Calculated density of states near the Fermi level and mean nearest-neighbour distance of films with (11-20) faces

Here are the density of states near the Fermi level and mean nearest-neighbour distance of 15 films with (11-20) faces, as obtained from PBEsol calculations with VASP.

```
crystal	crystal structure	film	DOS within 0.2 eV of the Fermi level (states/eV per atom)	mean nearest-neighbour distance (Å)
NiTe(11-20)	–	8 Å, Te at the surface	0.64	2.507
Co2NiMo2Si4(11-20)	P3m1	7.5 Å	0.71	2.293
Mg4AlSb(11-20)	R-3m	7.0 Å	0.46	2.783
Ti3WC4(11-20)	R-3m	6.1 Å	0.41	2.027
NbMoN2(11-20)	P-6m2	5.9 Å	0.46	2.065
CaAl2Si2(11-20)	P-3m1	6.2 Å	0.29	2.577
Ti4CN3(11-20)	R-3m	7.5 Å	0.39	2.022
Ru2N(11-20)	R-3m	4.1 Å	1.08	1.852
Al2PN(11-20)	R-3m	7.8 Å	0.27	2.085
Ga2CuSiN4(11-20)	P-6m2	8.0 Å	0.22	1.830
RuRe(11-20)	R-3m	5.4 Å	0.86	2.558
Cr3W2B10(11-20)	–	7 Å, W at the surface	0.70	1.863
TaNbCN(11-20)	R3m	7.8 Å	0.42	2.093
TiN(11-20)	WC type	5.7 Å	0.64	1.985
TiAl3Cu(11-20)	P3m1	4.2 Å	0.78	2.553
```

The density of states near the Fermi level does not follow the mean nearest-neighbour distance in any clear way across these crystals.